For 7 crystals that contain zinc, the table gives the band gap and density as calculated in the unnamed plane-wave code at the r2SCAN+SOC level.

| crystal | structure | band gap (eV) | density (g/cm³) |
|---|---|---|---|
| Cu2ZnSnS4 | I-4 | 0.5 | 4.6 |
| ZnPbTe2 | I4/mcm | 0.0 | 7.6 |
| ZnCdTe2 | P-4m2 | 1.1 | 5.7 |
| ZnAlPSe | R3m | 2.4 | 3.9 |
| Y3Zn2Au | P4/mmm | 0.0 | 7.3 |
| Ca2ZnTe3 | P6_322 | 0.0 | 4.9 |
| CaZn5Te6 | P-31m | 0.0 | 6.2 |

- There is a tendency for the density to be lower when the band gap is larger.
- The tendency does not hold for ZnCdTe2 and Cu2ZnSnS4. Although ZnCdTe2 has a larger band gap (1.1 eV against 0.5 eV), its density of 5.7 g/cm³ is higher than the 4.6 g/cm³ of Cu2ZnSnS4.
- Of all entries, ZnPbTe2 has the highest density (7.6 g/cm³) and ZnAlPSe the lowest density (3.9 g/cm³).